Here, 14 selenium vacancies are listed with their outward shift of the neighbours, maximum gap near the Fermi level and maximum shift of a host atom. Each value was computed with PBEsol in Quantum ESPRESSO 7.5.

```
crystal       crystal structure                                                                  defect  mean outward shift of neighbours (Å)  max. gap near the Fermi level (eV)  max. shift of a host atom (Å)
SrMgSe2                    R-3m  Se vacancy, −1.5% biaxial strain in the (0001) plane, cell of 27 atoms                                 −0.06                                 1.1                            0.1
Pb2TeSe                    R-3m                                            Se vacancy, cell of 27 atoms                                 −0.06                                 0.3                            0.1
YHSe                      P-6m2                                            Se vacancy, cell of 23 atoms                                 −0.04                                 0.6                            0.1
InTlSe2                  I4/mcm                                            Se vacancy, cell of 31 atoms                                 −0.23                                 0.5                            0.3
Cd4Se3S                   P-43m                                            Se vacancy, cell of 31 atoms                                 −0.48                                 1.4                            0.5
Zn2SeS                     P3m1                              Se vacancy (site 2 of 3), cell of 35 atoms                                 −0.34                                 1.4                            0.5
ZnCd2SeS2                  P3m1                                            Se vacancy, cell of 23 atoms                                 −0.31                                 1.2                            0.6
ZnSe                   wurtzite                                            Se vacancy, cell of 35 atoms                                 −0.32                                 1.5                            0.7
CdSbSe3                       –                                     Se vacancy, sheet, cell of 29 atoms                                 −0.24                                 0.8                            0.8
HgSe                zinc blende                                            Se vacancy, cell of 31 atoms                                 −0.08                                 0.2                            0.8
Zn3TeSeS                   P3m1                                            Se vacancy, cell of 23 atoms                                 −0.14                                 0.4                            0.8
Cd2TeSe                     R3m                                            Se vacancy, cell of 27 atoms                                 −0.23                                 0.9                            1.2
Cd3Hg2Te3Se2                R3m                    Se vacancy (next to 1 Cd and 3 Hg), cell of 29 atoms                                  0.06                                 0.4                            1.4
Al3InHg2Se8                  C2                              Se vacancy (site 1 of 4), cell of 27 atoms                                 −0.28                                 1.3                            1.5
```

The maximum gap near the Fermi level and the outward shift of the neighbours seem to move in opposite directions. There may be exceptions to this. Comparing the Se vacancy in SrMgSe2 and the Se vacancy in InTlSe2 shows an exception. The maximum gap near the Fermi level is larger for the Se vacancy in SrMgSe2 (1.1 eV) than for the Se vacancy in InTlSe2 (0.5 eV). The outward shift of the neighbours, however, is larger for the Se vacancy in SrMgSe2 (−0.06 Å) than for the Se vacancy in InTlSe2 (−0.23 Å). Likewise, the Se vacancy in YHSe and the Se vacancy in HgSe go against the tendency. The maximum gap near the Fermi level is larger for the Se vacancy in YHSe (0.6 eV) than for the Se vacancy in HgSe (0.2 eV). The outward shift of the neighbours of the Se vacancy in YHSe (−0.04 Å) is nevertheless larger than that of the Se vacancy in HgSe (−0.08 Å). Of the crystals in the table, 4 contain sulfur. Their mean outward shift of the neighbours is −0.32 Å. The mean outward shift of the neighbours of all others is −0.15 Å.